Table 1 lists the lattice parameter a and maximum atomic spin moment of 11 crystals with the Heusler structure, calculated at the LDA level with VASP.

| crystal | a (Å) | max. spin moment of an atom (μB) |
|---|---|---|
| AlNi2Ru | 5.722 | 0.5 |
| MnCo2Si | 5.513 | 2.8 |
| MnAlNi2 | 5.643 | 3.0 |
| CoAg2Sn | 6.316 | 1.0 |
| CrCo2Si | 5.521 | 1.9 |
| MnAlFe2 | 3.924 | 2.0 |
| Al2CoPt | 5.868 | 0.6 |
| AlFe2Mo | 5.740 | 0.4 |
| FeCo2Si | 5.489 | 2.5 |
| MnGa2Co | 5.684 | 1.2 |
| VCo2Si | 5.551 | 0.7 |

At 6.316 Å, the lattice parameter a of CoAg2Sn is the largest in the table. That of MnAlFe2, 3.924 Å, is the smallest. A larger lattice parameter a mostly goes together with a smaller maximum atomic spin moment. For MnAlNi2 and MnAlFe2, the trend does not hold: the lattice parameter a is 5.643 Å for MnAlNi2 and 3.924 Å for MnAlFe2, whereas the maximum atomic spin moment is 3.0 μB and 2.0 μB, respectively, so the maximum atomic spin moment of MnAlNi2 is larger. FeCo2Si and VCo2Si have nearly the same lattice parameter a (5.489 Å and 5.551 Å) but clearly different maximum atomic spin moments (2.5 μB and 0.7 μB).